For 13 indium-doped crystals the table gives distance to the site's neighbours and change in volume per atom, each value calculated at the MACE-MPA-0+D3(BJ) level with MACE.

| crystal | crystal structure | defect | mean distance to neighbours (Å) | change in volume (%) |
|---|---|---|---|---|
| HfTiPb2O6 | I4mm | In-doped, cell of 40 atoms | 2.6569 | -0.2 |
| SrCaF4 | R-3m | In-doped, −1.5% biaxial strain in the (0001) plane, cell of 24 atoms | 2.4059 | 0.6 |
| Ba2ZrSnO6 | P4/mmm | In-doped, cell of 40 atoms | 2.1662 | 1.0 |
| GaAlSb2 | P-4m2 | In-doped, cell of 32 atoms | 2.7944 | 1.2 |
| SiC | R3m | In-doped, +2% biaxial strain in the (111) plane, cell of 32 atoms | 2.1373 | 1.2 |
| Ta2VO6 | P4_2/mnm | In-doped, cell of 36 atoms | 2.1657 | 1.3 |
| Mg2ZnO3 | P-3m1 | In-doped, cell of 54 atoms | 2.1875 | 1.5 |
| MgZnO2 | P4/mmm | In-doped, +3% biaxial strain in the (001) plane, cell of 32 atoms | 2.1868 | 1.6 |
| ZnCu2O4 | I4_1/amd | In-doped, cell of 28 atoms | 2.0873 | 1.9 |
| MgZn4O5 | R3m | In-doped, cell of 30 atoms | 2.0880 | 2.3 |
| MgMoO4 | P2/c | In-doped, cell of 24 atoms | 2.1647 | 2.9 |
| SiGe5N8 | Pm | In-doped, cell of 28 atoms | 2.0639 | 3.7 |
| ScTaSi2O8 | I-4m2 | In-doped, cell of 36 atoms | 1.9874 | 6.0 |

If you run down the column, In-doped ScTaSi2O8 has the largest change in volume per atom at 6.0 %, and In-doped HfTiPb2O6 has the smallest at -0.2 %. On the whole, the larger the distance to the site's neighbours, the smaller the change in volume per atom, as a rule rather than without fail.

The tendency does not hold for every pair. In-doped MgZnO2 has the larger distance to the site's neighbours (2.1868 Å against 2.1373 Å for In-doped SiC), yet its change in volume per atom of 1.6 % is larger than that of In-doped SiC, at 1.2 %. Of the crystals here, 3 contain silicon. Their mean change in volume per atom is 3.6 %, against 1.4 % for the others.